The table below gives the lattice parameter a, effective electron mass and minimum direct gap of 9 crystals of space group P-6m2 that contain fluorine, calculated with r2SCAN in VASP. The mean atomic mass in the table follows from the chemical formula alone.

| crystal | a (Å) | electron mass (mₑ) | mean atomic mass (u) | minimum direct gap (eV) |
|---|---|---|---|---|
| KBaGeO3F | 5.9423 | 0.57 | 45.2 | 3.4 |
| NaCdCO3F | 4.9892 | 0.45 | 30.6 | 2.9 |
| KMgCO3F | 4.9953 | 0.53 | 20.3 | 4.4 |
| RbCdCO3F | 5.0950 | 0.42 | 39.6 | 2.4 |
| KZnCO3F | 4.9755 | 0.42 | 26.2 | 2.1 |
| KCdCO3F | 5.0523 | 0.44 | 32.9 | 2.6 |
| RbCaCO3F | 5.1432 | 0.57 | 29.2 | 5.0 |
| CsCdCO3F | 5.1470 | 0.41 | 46.3 | 2.1 |
| RbZnCO3F | 5.0146 | 0.41 | 32.8 | 1.7 |

At 5.9423 Å, the lattice parameter a of KBaGeO3F is the largest in the set. At the other end is KZnCO3F, with 4.9755 Å. As a rule, the lattice parameter a is larger where the mean atomic mass is higher, though the trend is not strict. For KCdCO3F and RbCaCO3F, the relation is reversed. The mean atomic mass of KCdCO3F is higher (32.9 u against 29.2 u), but its lattice parameter a is smaller (5.0523 Å against 5.1432 Å). Replacing one element by the next in its group raises the lattice parameter a every time in this series: NaCdCO3F 4.9892 Å, KCdCO3F 5.0523 Å, RbCdCO3F 5.0950 Å, CsCdCO3F 5.1470 Å.